# Films that contain tin: ionisation energy, electron affinity and band gap

The ionisation energy, electron affinity and band gap of 6 films that contain tin in this table come from PBE calculations in SIESTA 5.4.2. The crystal structures were relaxed beforehand with r2SCAN.

```
crystal         crystal structure              film  ionisation energy (eV)  electron affinity (eV)  band gap (eV)
HfSnO4(010)                P2_1/c             7.2 Å                   7.541                    5.20          2.342
Cs2SnI6(111)                Fm-3m             6.7 Å                   5.446                    4.80          0.649
SiSn(010)                    Imm2  11.1 Å, H-capped                   4.564                    3.73          0.833
SnPbSe2(11-20)               R-3m             8.7 Å                   4.464                    3.48          0.985
Si3Sn(11-20)                 P3m1   6.0 Å, H-capped                   5.064                    3.00          2.059
BaSnS2(010)                P2_1/c            12.5 Å                   3.583                    1.61          1.978
```

Band gap ranges from 0.649 eV for Cs2SnI6(111) to 2.342 eV for HfSnO4(010). No clear trend links the ionisation energy to the band gap in these crystals.